## Crystals of space group Cmcm compared by band gaps

Below are band gaps of 8 crystals of space group Cmcm. None of the values is measured. They were computed in Quantum ESPRESSO 7.5 with PBEsol. The formula determines the mean atomic mass. No calculation was involved.

| crystal | mean atomic mass (u) | band gap (eV) |
|---|---|---|
| Co6Ir | 78.0 | 0.00 |
| V3GeN | 47.9 | 0.00 |
| LaGe | 105.8 | 0.00 |
| BaNiO2 | 57.0 | 0.38 |
| NaCuO2 | 29.6 | 0.51 |
| Na2CrO4 | 23.1 | 2.81 |
| ScVO4 | 26.6 | 3.01 |
| NaClO4 | 20.4 | 5.67 |

Of the crystals listed, 5 contain oxygen. On average, their band gap is 2.48 eV. For the others it is 0.00 eV. Sorting by mean atomic mass roughly reverses the order by band gap. The crystals with a higher mean atomic mass mostly show a smaller band gap. BaNiO2 and V3GeN form an exception. BaNiO2 has a higher mean atomic mass (57.0 u against 47.9 u). Its band gap is larger all the same (0.38 eV against 0.00 eV). With PBEsol, calculated band gaps tend to fall below measured values.